# Calculated effective hole mass and volume per atom for crystals that contain sulfur

This table holds calculated effective hole mass and volume per atom for 14 crystals that contain sulfur. The method is PBE+D3(BJ), and the program is VASP. The mean atomic mass is not a calculated result. It follows from the formula. Whether all of these crystals can be made is not something these calculations show. Some are known only on paper.

| crystal | hole mass (mₑ) | volume per atom (Å³) | mean atomic mass (u) |
|---|---|---|---|
| In4Se3S (R3m) | 0.125 | 28.52 | 91.03 |
| GaIn3Se3S (P3m1) | 0.157 | 27.22 | 85.39 |
| Sb2Te2S (R3m) | 0.181 | 28.44 | 106.16 |
| ZnHgS2 (P3m1) | 0.200 | 22.51 | 82.52 |
| Ga6Te2Se3S (Cm) | 0.239 | 26.08 | 78.54 |
| Ga4Se3S (P-6m2) | 0.253 | 23.62 | 68.48 |
| MgZn3Se2S2 (P3m1) | 0.347 | 21.75 | 55.31 |
| As4Se3S3 (Cm) | 0.361 | 21.72 | 63.28 |
| Li3AlGa2S6 (C2) | 0.492 | 18.55 | 31.63 |
| ZrHfSeS3 (Pm) | 0.599 | 22.40 | 74.14 |
| SiSnS4 (P2/m) | 0.628 | 20.18 | 45.84 |
| Mo4Se3S5 (Pm) | 0.792 | 18.19 | 65.08 |
| ZnCdAsPS6 (P1) | 0.859 | 20.99 | 47.60 |
| W3MoTe2SeS5 (Pm) | 0.898 | 19.58 | 95.16 |

The effective hole mass ranges from 0.125 mₑ for In4Se3S up to 0.898 mₑ for W3MoTe2SeS5. Crystals with a larger volume per atom mostly have a smaller effective hole mass. Li3AlGa2S6 and ZnCdAsPS6 are one counterexample. The volume per atom of ZnCdAsPS6 (20.99 Å³) is larger than that of Li3AlGa2S6 (18.55 Å³), but the effective hole mass of ZnCdAsPS6 (0.859 mₑ) is larger than that of Li3AlGa2S6 (0.492 mₑ). The volume per atom of ZnHgS2 is 22.51 Å³, that of ZrHfSeS3 22.40 Å³, close to each other. Yet the effective hole mass is 0.200 mₑ for ZnHgS2 and 0.599 mₑ for ZrHfSeS3.